We calculated the minimum direct gaps of 11 crystals with the rock-salt structure. The method was AM05, and the program was Elk. The atomic positions and cell shapes were taken from a prior PBEsol relaxation. The column for mean atomic mass needs no calculation. The formula of each crystal determines it.

| crystal | minimum direct gap (eV) | mean atomic mass (u) |
|---|---|---|
| GeTe | 0.19 | 100 |
| PbTe | 0.70 | 167 |
| TlCl | 2.22 | 120 |
| SrSe | 2.70 | 83 |
| LiH | 2.73 | 4 |
| RbH | 2.84 | 43 |
| KH | 3.37 | 20 |
| KI | 4.06 | 83 |
| NaH | 4.57 | 12 |
| AlN | 5.70 | 20 |
| NaF | 6.34 | 21 |

Crystals with a larger minimum direct gap tend to have a lower mean atomic mass. The trend is not strict. Compare NaF with LiH. The minimum direct gap is 6.34 eV for NaF and 2.73 eV for LiH. The mean atomic mass, however, is 21 u for NaF and 4 u for LiH, so that of NaF is higher.